We calculated the band gaps of 9 crystals of space group Fd-3m with r2SCAN, using GPAW 26.7.0, and collected the results in this table. Before these calculations, all structures had been relaxed with PBE. Unlike the other columns, the mean atomic mass is simply worked out from each formula.

```
crystal  band gap (eV)  mean atomic mass (u)
MnO2              1.59                 28.98
Y2Hf2O7           3.85                 58.80
TiCrC2            0.00                 30.97
Y2Zr2O7           3.37                 42.93
SnO2              2.15                 50.24
TiO2              3.72                 26.62
Co3S4             0.00                 43.58
CsAlO2            5.14                 47.97
SiO2              6.02                 20.03
```

The mean atomic mass hardly tells Y2Zr2O7 and Co3S4 apart (42.93 u against 43.58 u). The band gap does, with 3.37 eV against 0.00 eV. The band gap doesn't follow the mean atomic mass in any obvious pattern across this table.